**Table of crystals of space group P3m1 that contain sulfur with lattice parameter a, minimum direct gap and effective electron mass**

We tabulate the lattice parameter a, minimum direct gap and effective electron mass for 9 crystals of space group P3m1 that contain sulfur. Every entry was calculated. The method is rev-vdW-DF2, and the program is VASP 6.6.1.

| crystal | a (Å) | minimum direct gap (eV) | electron mass (mₑ) |
|---|---|---|---|
| GaInS2 | 3.743 | 0.8 | 0.15 |
| Ge2BiSbS5 | 3.908 | 0.5 | 0.23 |
| Sn3Se5S | 3.836 | 0.7 | 0.28 |
| PtSn2SeS5 | 3.675 | 1.2 | 0.38 |
| ZrSnSe3S | 3.782 | 0.9 | 0.41 |
| W2TeS3 | 3.256 | 1.0 | 0.45 |
| ZrSeS | 3.709 | 1.2 | 0.54 |
| W4Se7S | 3.285 | 1.1 | 0.55 |
| ScGe2SbS5 | 3.808 | 0.8 | 0.77 |

Crystals with a larger lattice parameter a mostly have a smaller minimum direct gap. This is a tendency, not a strict rule. Compare ZrSeS with W2TeS3. The lattice parameter a is larger for ZrSeS, at 3.709 Å against 3.256 Å. The minimum direct gap of ZrSeS, 1.2 eV, is nevertheless larger than that of W2TeS3, 1.0 eV.